## Electron affinity and minimum direct gap in a set of films that contain arsenic

Here we have 12 films that contain arsenic, and for each of them the electron affinity and minimum direct gap as calculated with r2SCAN. The calculations were run in VASP 6.6.1. The structures used here were not relaxed with the same method. They had been relaxed earlier with PBE.

| crystal | crystal structure | film | electron affinity (eV) | minimum direct gap (eV) |
|---|---|---|---|---|
| GaIn2Sb2As(010) | Imm2 | 13.5 Å | 4.46 | 0.2 |
| In5Sb4As(100) | I-4m2 | 7.0 Å | 4.32 | 0.7 |
| ZnAs(001) | Pbca | 11.5 Å | 4.05 | 1.0 |
| AlBAs2(11-20) | R3m | 9.3 Å | 4.48 | 1.1 |
| TiTl2As2S6(10-10) | P-3 | 5.7 Å | 3.93 | 1.2 |
| CdSiAs2(110) | I-42d | 4.2 Å | 4.37 | 1.2 |
| In5As3P2(11-20) | R3m | 8.6 Å | 4.03 | 1.3 |
| AlIn2Sb2As(11-20) | P3m1 | 9.0 Å | 3.85 | 1.3 |
| Ga5As2P3(100) | I-4m2 | 7.9 Å | 4.00 | 1.7 |
| Ga5As3P2(11-20) | R3m | 8.0 Å | 3.96 | 1.8 |
| AlAs(11-20) | wurtzite | 10.1 Å | 3.82 | 2.1 |
| AlIn4As3P2(11-20) | R3m | 4.2 Å | 3.53 | 2.1 |

If we compare the electron affinity with the minimum direct gap, the one generally rises as the other falls, though not in every case. AlBAs2(11-20) does not fit this tendency: its electron affinity is larger than that of In5Sb4As(100) (4.48 eV against 4.32 eV), yet its minimum direct gap is larger (1.1 eV against 0.7 eV).

A second exception concerns CdSiAs2(110) and ZnAs(001). CdSiAs2(110) has the larger electron affinity, 4.37 eV against 4.05 eV, yet its minimum direct gap is larger than that of ZnAs(001), 1.2 eV against 1.0 eV. A close match in electron affinity does not guarantee one in minimum direct gap. GaIn2Sb2As(010) and AlBAs2(11-20), at 4.46 eV and 4.48 eV, have minimum direct gaps of 0.2 eV and 1.1 eV. Grouping by whether they contain antimony, we find a mean minimum direct gap of 0.7 eV for the 3 that do and 1.5 eV for those that do not.